**Calculated minimum optical phonon frequency, lattice parameter a and degree of spin polarisation near the Fermi level of crystals with the half-Heusler structure**

We report here the minimum optical phonon frequency, lattice parameter a and degree of spin polarisation near the Fermi level of 7 crystals with the half-Heusler structure, as calculated at the r2SCAN level in VASP.

```
crystal  min. optical phonon at Γ (cm⁻¹)  a (Å)  degree of spin polarisation (%)
MnNiSb                               181  5.892                               56
MnPdSb                               160  6.209                               36
CoMoSi                               263  5.517                               86
MnHgSi                               161  6.243                                6
NiMoSi                               254  5.577                               36
MnPtSb                               162  6.210                               42
MnAuSi                               198  5.987                               47
```

The highest degree of spin polarisation near the Fermi level in the table is that of CoMoSi (86 %), and the lowest is that of MnHgSi (6 %). The degree of spin polarisation near the Fermi level broadly decreases as the lattice parameter a increases across the table. This tendency is not without exceptions. MnAuSi has a larger lattice parameter a than NiMoSi (5.987 Å against 5.577 Å), yet its degree of spin polarisation near the Fermi level is higher (47 % against 36 %). The degree of spin polarisation near the Fermi level does not follow a single direction in the series MnNiSb 56 %, MnPdSb 36 %, MnPtSb 42 %, although all other elements are kept the same.